The table below lists the band gaps of 15 crystals of space group I-4m2 that contain tellurium, calculated with LDA in FLEUR MaX-R8.1. Structural relaxation had been done separately, with PBEsol. The mean atomic mass column was taken from the formula, not from the calculations. Band gaps calculated with LDA were usually smaller than measured ones.

| crystal | mean atomic mass (u) | band gap (eV) |
|---|---|---|
| Cd2HgTe2Se | 126.60 | 0.00 |
| GeBi2Te4 | 143.00 | 0.00 |
| HgTe | 164.09 | 0.00 |
| MgCd2Te2S | 89.40 | 0.95 |
| Zn3Te2Se | 88.39 | 0.89 |
| Hg5Te3Se2 | 154.37 | 0.00 |
| Ga2GeTe4 | 103.21 | 0.00 |
| ZnCd2Te2S | 96.24 | 0.45 |
| MgCd2Te3 | 105.32 | 1.02 |
| Mg3TeSe2 | 59.74 | 1.85 |
| Mg2HgTe2Se | 97.23 | 0.65 |
| BeCd2Te2S | 86.85 | 0.83 |
| Zn2CdTe3 | 104.33 | 0.80 |
| GeSb2Te4 | 118.08 | 0.00 |
| Cd2HgTe3 | 134.70 | 0.00 |

Ga2GeTe4 and Zn2CdTe3 had nearly the same mean atomic mass (103.21 u and 104.33 u) but clearly different band gap: 0.00 eV against 0.80 eV. A higher mean atomic mass mostly went together with a smaller band gap. The trend did not hold for MgCd2Te3 compared with ZnCd2Te2S. Although MgCd2Te3 had the higher mean atomic mass (105.32 u versus 96.24 u), its band gap (1.02 eV) was larger than that of ZnCd2Te2S (0.45 eV). Another departure from the tendency was recorded for MgCd2Te2S against BeCd2Te2S. Although MgCd2Te2S had the higher mean atomic mass of the two (89.40 u versus 86.85 u), its band gap was larger than that of BeCd2Te2S (0.95 eV versus 0.83 eV). The mean band gap was 1.12 eV among the 4 crystals that contain magnesium and 0.27 eV among the rest.